## Crystals of three elements and their calculated elastic constant C12, volume per atom and maximum zone-centre phonon frequency without LO shift

The elastic constant C12, volume per atom and maximum zone-centre phonon frequency without LO shift of 9 crystals of three elements, calculated at the LDA level with VASP, are listed in the table.

| crystal | C12 (GPa) | volume per atom (Å³) | max. phonon at Γ, no LO shift (cm⁻¹) |
|---|---|---|---|
| BeGeN2 (I-42d) | 151.9 | 9.1 | 781.4 |
| LiGa2Rh (Heusler) | 125.3 | 13.1 | 399.9 |
| Al3NiPd (P3m1) | 101.4 | 14.3 | 378.2 |
| TiAsCl (P3m1) | 27.2 | 19.5 | 325.5 |
| SrGeS3 (cubic perovskite) | 39.4 | 21.1 | 302.6 |
| Ga2NiRu (P4/mmm) | 176.9 | 12.3 | 246.9 |
| Ga2SbAs (P-4m2) | 30.8 | 24.9 | 243.9 |
| MgInGe (half-Heusler) | 49.7 | 23.2 | 180.6 |
| LiPbBi (half-Heusler) | 33.9 | 31.4 | 169.6 |

- A broad inverse correlation between volume per atom and elastic constant C12 is observed, with a larger volume per atom mostly going together with a lower elastic constant C12.
- One counterexample is found in MgInGe, whose volume per atom is larger than that of TiAsCl (23.2 Å³ against 19.5 Å³) while its elastic constant C12 is higher (49.7 GPa against 27.2 GPa).
- The upper end of the elastic constant C12 range is occupied by Ga2NiRu (176.9 GPa) and the lower end by TiAsCl (27.2 GPa).